Each row of the table is one of 9 films with (111) faces, and the columns give the surface energy and work function. These values were obtained by calculation with r2SCAN in GPAW.

```
crystal     crystal structure    film  surface energy (J/m²)  work function (eV)
CoSi2(111)           fluorite  15.3 Å                  1.640                5.23
HgPt3(111)         Cu3Au type  11.5 Å                  1.153                5.17
Rh(111)                   fcc  11.1 Å                  2.188                5.13
Pd3Sn(111)         Cu3Au type   9.2 Å                  1.265                4.73
TiAl3(111)         Cu3Au type   9.1 Å                  1.087                4.41
Cd3Ni(111)         Cu3Au type   9.5 Å                  0.672                4.33
Ga2Au(111)       antifluorite   7.0 Å                  0.749                4.26
Al(111)                   fcc   9.2 Å                  0.949                4.09
YSn3(111)          Cu3Au type   8.0 Å                  0.444                4.07
```

The highest surface energy belongs to Rh(111) (2.188 J/m²), the lowest to YSn3(111) (0.444 J/m²). In this table, work function and surface energy tend to move in the same direction, with a larger work function in most cases pairing with a higher surface energy. Not every pair follows this rule. Cd3Ni(111) has a larger work function than Al(111) (4.33 eV against 4.09 eV), yet its surface energy is lower: 0.672 J/m² against 0.949 J/m². Even with nearly equal work function, at 5.17 eV for HgPt3(111) and 5.13 eV for Rh(111), the two crystals differ clearly in surface energy, which is 1.153 J/m² and 2.188 J/m².